Calculated volume per atom and density for crystals of space group P-6m2

We look at 10 crystals of space group P-6m2. Their volume per atom and density were calculated with LDA. The code was VASP 6.6.1. Note on the mass column: it is taken from the formula, not from the calculations.

| crystal | volume per atom (Å³) | density (g/cm³) | mean atomic mass (u) |
|---|---|---|---|
| InAuTe2 | 32.69 | 7.200 | 141.75 |
| GaBN2 | 12.15 | 3.709 | 27.14 |
| ZnCdO2 | 13.11 | 6.642 | 52.45 |
| Ru3Ge2 | 15.06 | 9.887 | 89.69 |
| PdPtRu2Si2 | 13.28 | 11.670 | 93.30 |
| ZrHfS4 | 20.69 | 5.324 | 66.33 |
| Na2Hg2TeC | 22.71 | 7.151 | 97.80 |
| MnNi3B2C2 | 7.87 | 7.299 | 34.58 |
| ReSnSe2S2 | 20.43 | 7.140 | 87.83 |
| La2ScAlO6 | 13.77 | 5.375 | 44.58 |

Compare volume per atom and mean atomic mass. In most cases, the crystal with the larger volume per atom also has the higher mean atomic mass. The tendency does not hold for ZrHfS4 and PdPtRu2Si2. The volume per atom is 20.69 Å³ for ZrHfS4 and 13.28 Å³ for PdPtRu2Si2. The mean atomic mass is 66.33 u for ZrHfS4 and 93.30 u for PdPtRu2Si2, so lower for ZrHfS4. The largest volume per atom in the table belongs to InAuTe2. The smallest belongs to MnNi3B2C2. With LDA, volumes tend to come out slightly too small. Densities are then slightly too high.